## Computed effective hole mass and band gap of selected crystals of space group Cm that contain sulfur

We calculated the effective hole mass and band gap of 9 crystals of space group Cm that contain sulfur with r2SCAN+rVV10, using VASP 6.6.1. The table shows the results. The calculations used crystal structures that had been relaxed beforehand with PBE+D3(BJ). The mean atomic mass was not calculated with the method above. It follows from the chemical formula.

<table>
<tr><th>crystal</th><th>mean atomic mass (u)</th><th>hole mass (mₑ)</th><th>band gap (eV)</th></tr>
<tr><td>Al6Se5S</td><td>49</td><td>0.5</td><td>1.451</td></tr>
<tr><td>Mo4SeS7</td><td>57</td><td>0.7</td><td>0.832</td></tr>
<tr><td>Ga6Se5S</td><td>70</td><td>0.3</td><td>1.307</td></tr>
<tr><td>W2Mo2SeS7</td><td>72</td><td>0.7</td><td>0.865</td></tr>
<tr><td>W4SeS7</td><td>87</td><td>0.6</td><td>0.958</td></tr>
<tr><td>WMoSe3S</td><td>91</td><td>0.8</td><td>0.861</td></tr>
<tr><td>In6Se5S</td><td>93</td><td>0.2</td><td>0.767</td></tr>
<tr><td>Hf2Se3S</td><td>104</td><td>0.3</td><td>0.677</td></tr>
<tr><td>ScBi2SbTe3S3</td><td>106</td><td>0.2</td><td>0.740</td></tr>
</table>

The band gap ranges from 0.677 eV for Hf2Se3S to 1.451 eV for Al6Se5S. The mean atomic mass and the band gap tend to move in opposite directions: a higher mean atomic mass usually goes with a smaller band gap. Compared with Mo4SeS7, W4SeS7 has a higher mean atomic mass (87 u against 57 u) but a larger band gap (0.958 eV against 0.832 eV), which runs against the trend. The series Al6Se5S 1.451 eV, Ga6Se5S 1.307 eV, In6Se5S 0.767 eV differs in only one element, taken further down the same group each time, and the band gap decreases throughout.